For each of 7 crystals of three elements the table gives elastic constant C44 and density from SevenNet-l3i5 calculations run in SevenNet.

| crystal | C44 (GPa) | density (g/cm³) |
|---|---|---|
| Al2SbAs (R3m) | 21 | 3.842 |
| BaPt2Se3 (P4_12_12) | 9 | 7.633 |
| Co6HgSn (R-3m) | 25 | 10.665 |
| ZnCuAs (half-Heusler) | 18 | 6.568 |
| Sr2Ti2O5 (P4/mmm) | 52 | 4.822 |
| NbAlW2 (Heusler) | 113 | 12.411 |
| Fe2RuSn (F-43m) | 15 | 9.431 |

The highest elastic constant C44 belongs to NbAlW2, at 113 GPa, and the lowest elastic constant C44 to BaPt2Se3, at 9 GPa. No consistent trend links elastic constant C44 and density in these data.